### Table of density of states near the Fermi level and maximum zone-centre phonon frequency without LO shift for crystals that contain nickel

The calculations used HSE12s as implemented in the unnamed plane-wave code. They were carried out for 7 crystals that contain nickel. The table gives the resulting density of states near the Fermi level and maximum zone-centre phonon frequency without LO shift.

```
crystal,DOS within 0.2 eV of the Fermi level (states/eV per atom),"max. phonon at Γ, no LO shift (cm⁻¹)"
FeNi3 (Cu3Au type),0.144,305.07
Al2NiCu (Heusler),0.173,312.07
Al2NiAg (Heusler),0.178,273.39
NiAgO2 (R-3m),0.276,579.97
Al2NiPt (Heusler),0.281,319.63
Al2NiRh (Heusler),0.444,336.48
Zr2Ni (I4/mcm),0.673,207.74
```

The maximum zone-centre phonon frequency without LO shift and the density of states near the Fermi level show no clear relation in this table. The highest density of states near the Fermi level in the table belongs to Zr2Ni, with 0.673 states/eV per atom. The lowest belongs to FeNi3, with 0.144 states/eV per atom.